Calculated volume per atom and band gap of crystals that contain mercury

Calculated volume per atom and band gap are tabulated for 7 crystals that contain mercury. Calculations were done with PBEsol in VASP.

| crystal | volume per atom (Å³) | band gap (eV) |
|---|---|---|
| Cd4Hg2TeSe5 (P3m1) | 29.47 | 0.00 |
| Cd5HgSe3S3 (Cm) | 26.60 | 0.42 |
| Mg3Zn3CdHg5S12 (P31m) | 23.05 | 0.71 |
| Cd4HgSe5 (I-4) | 28.39 | 0.16 |
| Ba2Hg (I4/mmm) | 42.38 | 0.00 |
| Zn2BeHgTe2Se2 (Pmm2) | 24.93 | 0.30 |
| Mg3HgO4 (Cm) | 13.14 | 0.58 |

A larger band gap mostly goes with a smaller volume per atom here. Compare Cd5HgSe3S3 (band gap 0.42 eV, volume per atom 26.60 Å³) with Zn2BeHgTe2Se2 (band gap 0.30 eV, volume per atom 24.93 Å³). Cd5HgSe3S3 has the larger band gap, yet the larger volume per atom. Band gaps from PBEsol are usually underestimated relative to measurement.